Bulk modulus and volume per atom of crystals of space group Im-3m, calculated

Calculated values of bulk modulus and volume per atom follow for 14 crystals of space group Im-3m. Method: r2SCAN. Program: the unnamed code. Mean atomic mass comes from the chemical formula, not from the calculations.

| crystal | bulk modulus (GPa) | mean atomic mass (u) | volume per atom (Å³) |
|---|---|---|---|
| AlGa3Co4 | 202.2 | 58.99 | 11.434 |
| Al4Co3Ru | 203.9 | 48.22 | 11.835 |
| Al4NiRu3 | 210.6 | 58.73 | 12.902 |
| Al4Rh3Ru | 218.2 | 64.72 | 13.168 |
| WMo3O12 | 237.2 | 41.48 | 13.625 |
| W3MoO12 | 249.6 | 52.47 | 13.661 |
| Sc4AlRu3 | 134.0 | 63.75 | 16.951 |
| Li4MgHg3 | 35.2 | 81.73 | 17.873 |
| YSc3Cu4 | 89.1 | 59.74 | 17.900 |
| Ta7In | 193.1 | 172.68 | 18.264 |
| Sc4Al3Ru | 99.7 | 45.23 | 18.427 |
| Sc4Al3Cu | 84.0 | 40.54 | 18.872 |
| InSb7 | 58.4 | 120.89 | 26.982 |
| La4MgZn3 | 44.1 | 97.01 | 27.497 |

Sorting by bulk modulus roughly reverses the order by volume per atom. A higher bulk modulus mostly means a smaller volume per atom. W3MoO12 and AlGa3Co4 do not fit. With 249.6 GPa against 202.2 GPa, W3MoO12 has the higher bulk modulus. Its volume per atom, 13.661 Å³, is nonetheless larger than that of AlGa3Co4, 11.434 Å³. Grouped by whether they contain aluminium: mean volume per atom is 14.798 Å³ for the 7 that do and 19.400 Å³ for those that do not.